GPAW 26.7.0 was used with PBE to calculate elastic constant C12 and elastic constant C11. The calculations cover 19 crystals of space group P-43m. The table below gives the results.

| crystal | C12 (GPa) | C11 (GPa) |
|---|---|---|
| Si3As4 | 38.48 | 95.8 |
| NaLi4Ag3S4 | 33.71 | 73.7 |
| Li3NbS4 | 1.79 | 31.3 |
| Ti4GeC3 | 115.37 | 160.7 |
| Sn5C3 | 61.59 | 118.6 |
| Cs4SnS4 | 6.90 | 19.2 |
| Zn4TeSe3 | 42.27 | 75.6 |
| GeC7 | 141.91 | 672.0 |
| Ta4GeC3 | 134.47 | 242.3 |
| Ga4As3P | 46.54 | 106.0 |
| Hg4Te3Se | 31.60 | 46.4 |
| NaCaIn3P4 | 34.73 | 73.5 |
| Rb4SeS4 | 7.08 | 24.6 |
| Ge5C3 | 77.02 | 218.8 |
| In4As3P | 40.70 | 75.1 |
| In4SbAs3 | 35.83 | 66.5 |
| Y4P2Se3 | 30.09 | 63.2 |
| Cd4TeSe3 | 36.86 | 54.5 |
| Ge3As4 | 32.77 | 77.2 |

Crystals with a higher elastic constant C11 mostly have a higher elastic constant C12 as well. Compare Ge3As4 with Cd4TeSe3. The elastic constant C11 is 77.2 GPa for Ge3As4 and 54.5 GPa for Cd4TeSe3, so it is higher for Ge3As4. The elastic constant C12 is 32.77 GPa for Ge3As4 and 36.86 GPa for Cd4TeSe3, which is lower for Ge3As4. Consider the 5 crystals that contain carbon. Their elastic constant C11 averages 282.5 GPa. The remaining crystals average 63.0 GPa.